**Computed density, density of states near the Fermi level and mean nearest-neighbour distance for a set of crystals of three elements**

The table below summarises the density, density of states near the Fermi level and mean nearest-neighbour distance of 10 crystals of three elements. All values were obtained from optB88-vdW calculations performed in SIESTA.

```
crystal            density (g/cm³)  DOS within 0.2 eV of the Fermi level (states/eV per atom)  mean nearest-neighbour distance (Å)
Zr2GaC (P6_3/mmc)            6.381                                                      0.381                               2.4792
MnCo2Ni (P4/mmm)             8.913                                                      1.613                               2.4783
ZrTiCl6 (P-31m)              2.930                                                      0.499                               2.4666
BeSiN2 (P-6m2)               2.751                                                      0.115                               1.7024
Zn4SbAs (P4mm)               6.707                                                      0.331                               2.7306
BaCu2As2 (I4/mmm)            6.534                                                      0.459                               2.6837
Al2CoIr (Heusler)            9.817                                                      0.473                               2.5591
La2Ag3Pt3 (Amm2)            11.529                                                      0.481                               2.8966
Nb4P2O (P-6m2)               6.649                                                      0.487                               2.2875
HfGaCo (P-62m)              11.164                                                      0.697                               2.5651
```

Across the table, the mean nearest-neighbour distance spans from 1.7024 Å in BeSiN2 up to 2.8966 Å in La2Ag3Pt3. In broad terms, the mean nearest-neighbour distance tends to be larger where the density is higher. One exception is MnCo2Ni relative to BaCu2As2. The density is 8.913 g/cm³ for MnCo2Ni and 6.534 g/cm³ for BaCu2As2, but the mean nearest-neighbour distance of MnCo2Ni, 2.4783 Å, is smaller than the 2.6837 Å of BaCu2As2.